# Films that contain selenium: surface energy and band gap

For 11 films that contain selenium I ran LDA calculations in VASP. The table gives the resulting surface energy and band gap.

| crystal | crystal structure | film | surface energy (J/m²) | band gap (eV) |
|---|---|---|---|---|
| TaPbSe2(11-20) | P-6m2 | 8.5 Å | 1.09 | 0.0 |
| AgSe(010) | C2/c | 6.2 Å | 0.81 | 0.0 |
| PdPtSe2S2(001) | P2_1/c | 11.3 Å | 0.75 | 0.0 |
| Ag2Se(100) | Cmcm | 4.5 Å | 0.50 | 1.7 |
| MgHgSe2(11-20) | P3m1 | 6.4 Å | 0.41 | 1.6 |
| ZnCdSe2(11-20) | P3m1 | 8.1 Å | 0.38 | 1.7 |
| CuSe2(001) | Pa-3 | 12.0 Å | 0.35 | 0.0 |
| SeS(001) | P4/mmm | 8.2 Å | 0.31 | 0.0 |
| CdHgTeSe(11-20) | P3m1 | 6.6 Å | 0.28 | 1.2 |
| GaTlSe2(100) | I4/mcm | 15.6 Å | 0.28 | 0.4 |
| AgAuSeS(11-20) | R3m | 6.0 Å | 0.23 | 0.0 |

The surface energy is highest for TaPbSe2(11-20), with 1.09 J/m², and lowest for AgAuSeS(11-20), with 0.23 J/m². In this table the band gap does not follow the surface energy in any clear way.